The table below lists the band gaps of 10 crystals that contain sodium, calculated with PBEsol in Elk. All structures were relaxed with r2SCAN before these calculations were carried out. Unlike the other columns, the mean atomic mass is taken from the formula rather than from the calculations.

| crystal | band gap (eV) | mean atomic mass (u) |
|---|---|---|
| NaAu5 (P6/mmm) | 0.00 | 168.0 |
| NaAgSe (P4/mmm) | 0.00 | 69.9 |
| NaYbS2 (R-3m) | 0.00 | 65.0 |
| NaBr (rock salt) | 4.05 | 51.4 |
| NaCdCl3 (cubic perovskite) | 1.71 | 48.4 |
| Na3Sb (P6_3/mmc) | 0.41 | 47.7 |
| NaCu4S4 (P-3m1) | 0.00 | 45.0 |
| Na2Se (antifluorite) | 2.00 | 41.7 |
| NaCl (rock salt) | 5.02 | 29.2 |
| NaF (rock salt) | 6.39 | 21.0 |

The series NaF 6.39 eV, NaCl 5.02 eV, NaBr 4.05 eV differs only in one element, taken from successive rows of the same group. The band gap falls steadily along it. A higher mean atomic mass mostly goes together with a smaller band gap in this table. A counterexample is given by NaBr and NaCu4S4. Although NaBr has the higher mean atomic mass (51.4 u against 45.0 u), a larger band gap is obtained for it (4.05 eV against 0.00 eV). Measured band gaps are usually larger than those obtained with PBEsol.